We consider 10 crystals of two elements. Their band gaps were calculated with Quantum ESPRESSO at the PBEsol+D3(BJ) level and are listed below. The calculations use structures that had previously been relaxed with PBEsol. The mean atomic mass is not a result of the calculations. It follows directly from the chemical formula.

| crystal | structure | band gap (eV) | mean atomic mass (u) |
|---|---|---|---|
| Al2O3 | R-3c | 6.08 | 20 |
| Na2Se | antifluorite | 2.01 | 42 |
| InS | Pnnm | 0.82 | 73 |
| ZnO | wurtzite | 0.72 | 41 |
| InSe | Pnnm | 0.26 | 97 |
| Hg3Sb2 | P-3m1 | 0.00 | 169 |
| LiIn2 | CdI2 type | 0.00 | 79 |
| LiAu2 | CdI2 type | 0.00 | 134 |
| AuSn | NiAs type | 0.00 | 158 |
| InTe | Pnnm | 0.00 | 121 |

In general, a higher mean atomic mass goes together with a smaller band gap. An exception is Na2Se. Its mean atomic mass of 42 u exceeds the 41 u of ZnO, but its band gap, 2.01 eV, is larger than that of ZnO, 0.72 eV. Consider the series InS 0.82 eV, InSe 0.26 eV, InTe 0.00 eV. Only one element differs from step to step, each time the next one down its group, and the band gap becomes smaller at each step.